### Films that contain indium: ionisation energy, electron affinity and band gap

For 13 films that contain indium, the table gives the ionisation energy, electron affinity and band gap that PBE+D3(BJ) calculations in VASP 6.6.1 yield. The crystal structures come from an earlier relaxation with PBE.

| crystal | crystal structure | film | ionisation energy (eV) | electron affinity (eV) | band gap (eV) |
|---|---|---|---|---|---|
| InN(11-20) | wurtzite | 7.2 Å | 5.33 | 4.8 | 0.52 |
| InAgSe2(110) | I-42d | 8.8 Å | 5.62 | 4.6 | 1.03 |
| ZnIn2Se4(101) | I-42m | 10.5 Å | 5.74 | 4.7 | 1.03 |
| In5AsP4(100) | Imm2 | 8.5 Å | 5.16 | 4.0 | 1.12 |
| InAs(110) | zinc blende | 19.7 Å | 4.82 | 4.6 | 0.27 |
| InCu3O2(0001) | R-3m | 9.8 Å | 4.52 | 4.3 | 0.18 |
| GaInSb2(11-20) | R3m | 11.4 Å | 4.52 | 4.1 | 0.46 |
| InBP2(11-20) | P3m1 | 3.7 Å | 5.27 | 4.3 | 0.92 |
| Al2InP3(010) | – | 12 Å, P at the surface | 5.53 | 4.4 | 1.13 |
| In3AsP2(100) | I-4m2 | 8.5 Å | 5.07 | 4.1 | 1.02 |
| In2AsP(11-20) | P3m1 | 10.7 Å | 5.13 | 4.2 | 0.96 |
| Al4InAs2P3(010) | Cm | 6.0 Å | 5.43 | 4.9 | 0.50 |
| AlInO3(001) | C2/m | 5.9 Å | 6.44 | 5.4 | 1.03 |

The ionisation energy and the electron affinity tend to rise together: a higher ionisation energy usually comes with a larger electron affinity. In5AsP4(100) runs against this tendency: its ionisation energy is higher than that of InCu3O2(0001) (5.16 eV against 4.52 eV), yet its electron affinity is smaller (4.0 eV against 4.3 eV). Crystals that contain aluminium, 3 in this table, reach a mean ionisation energy of 5.80 eV, while the others average 5.12 eV.